# Band gap, density and formation energy of crystals that contain caesium

The values in the following table, the band gap, density and formation energy of 9 crystals that contain caesium, were obtained from PBEsol+D3 calculations in SIESTA 5.4.2.

```
crystal             band gap (eV)  density (g/cm³)  formation energy (eV/atom)
Cs2SiF6 (Fm-3m)              7.53             4.17                       -3.40
Cs3BrCl2 (P-3m1)             4.68             3.58                       -2.33
CsLiSO4 (P6_3)               5.54             3.48                       -2.04
Cs2AgSbCl6 (Fm-3m)           1.10             4.08                       -1.70
CsKAgSbCl6 (F-43m)           1.07             3.61                       -1.63
Cs2RbKS6 (Cm)                1.27             3.39                       -1.20
CsKS3 (Cmc2_1)               1.28             3.19                       -1.19
CsK3Na4Se4 (P-43m)           1.88             2.77                       -1.10
Cs3KNa4Se4 (P-43m)           1.60             3.20                       -1.08
```

The formation energy and the density largely run against each other: a higher formation energy usually comes with a lower density. Not every pair fits, however. Compared with Cs3BrCl2, Cs2AgSbCl6 has the higher formation energy, -1.70 eV/atom against -2.33 eV/atom, and still its density of 4.08 g/cm³ is higher than the 3.58 g/cm³ of Cs3BrCl2. CsKAgSbCl6 and CsLiSO4 likewise break the trend: CsKAgSbCl6 has the higher formation energy (-1.63 eV/atom against -2.04 eV/atom), yet its density of 3.61 g/cm³ is higher than the 3.48 g/cm³ found for CsLiSO4.